Entries: 9 crystals that contain zirconium. Columns: effective hole mass, density and mean nearest-neighbour distance, as calculated with r2SCAN+D3(BJ) in the unnamed plane-wave code.

```json
[
  {"crystal": "ScZrTaO6 (P4_2nm)", "hole mass (mₑ)": 2.01, "density (g/cm³)": 6.300, "mean nearest-neighbour distance (Å)": 2.0112},
  {"crystal": "ZrHf2Te2S4 (C2/m)", "hole mass (mₑ)": 0.32, "density (g/cm³)": 5.851, "mean nearest-neighbour distance (Å)": 2.6109},
  {"crystal": "ZrHf2Se2S4 (Cm)", "hole mass (mₑ)": 0.31, "density (g/cm³)": 5.769, "mean nearest-neighbour distance (Å)": 2.5656},
  {"crystal": "Zr2Hf3SeS9 (Cm)", "hole mass (mₑ)": 0.75, "density (g/cm³)": 5.262, "mean nearest-neighbour distance (Å)": 2.5513},
  {"crystal": "Zr2HfSe2S4 (Cm)", "hole mass (mₑ)": 0.32, "density (g/cm³)": 5.060, "mean nearest-neighbour distance (Å)": 2.5736},
  {"crystal": "Zr2Se3S (Cm)", "hole mass (mₑ)": 0.35, "density (g/cm³)": 5.020, "mean nearest-neighbour distance (Å)": 2.6235},
  {"crystal": "ZrTiZn2O6 (C2/m)", "hole mass (mₑ)": 0.92, "density (g/cm³)": 4.935, "mean nearest-neighbour distance (Å)": 1.9321},
  {"crystal": "KZr2BiO6 (C2/m)", "hole mass (mₑ)": 0.73, "density (g/cm³)": 4.834, "mean nearest-neighbour distance (Å)": 2.0940},
  {"crystal": "Zr2SeS3 (Cm)", "hole mass (mₑ)": 0.73, "density (g/cm³)": 4.211, "mean nearest-neighbour distance (Å)": 2.5783}
]
```

- The effective hole mass tends to fall as the mean nearest-neighbour distance rises, with some exceptions.
- Zr2Se3S and ZrHf2Se2S4 run against this: Zr2Se3S has the larger mean nearest-neighbour distance (2.6235 Å against 2.5656 Å), yet its effective hole mass is larger, 0.35 mₑ against 0.31 mₑ.
- Averaged over the 6 crystals that contain sulfur, the effective hole mass is 0.46 mₑ, against 1.22 mₑ for the remaining ones.

Caveat: the calculations say nothing on whether all these crystals can be made, and some are paper crystals only.